**Table of density and volume per atom: crystals that contain mercury**

Below are 9 crystals that contain mercury. Their density and volume per atom come from vdW-DF-C09 calculations run in SIESTA 5.4.2. Unlike the other columns, the mean atomic mass comes from the formula, not from the calculations.

```
crystal     structure  mean atomic mass (u)  density (g/cm³)  volume per atom (Å³)
MnHg2Pb2         Fmmm                   174            11.56                25.010
HgCdTe2            Cm                   142             6.94                33.999
Cd4HgTe5           Cm                   129             6.31                33.903
Hg5Se2S3           Cm                   126             7.57                27.560
ZnCd2HgTe4         Cm                   125             6.42                32.388
Cd4HgSe5           Cm                   105             6.19                28.047
Cu2HgSnSe4      I-42m                    95             6.44                24.563
Cd4HgS5            Cm                    81             5.47                24.609
Zn2HgO3            R3                    63             7.80                13.467
```

Crystals with a larger volume per atom mostly have a higher mean atomic mass as well, though not in every case. This does not hold for ZnCd2HgTe4 against MnHg2Pb2. With 32.388 Å³ its volume per atom is larger than the 25.010 Å³ of MnHg2Pb2, but its mean atomic mass is lower: 125 u compared with 174 u. The series Cd4HgS5 24.609 Å³, Cd4HgSe5 28.047 Å³, Cd4HgTe5 33.903 Å³ differs in one element only, taken from successive rows of one group. The volume per atom rises throughout. The volume per atom is almost equal for MnHg2Pb2 (25.010 Å³) and Cu2HgSnSe4 (24.563 Å³), but the mean atomic mass is 174 u for the first and 95 u for the second.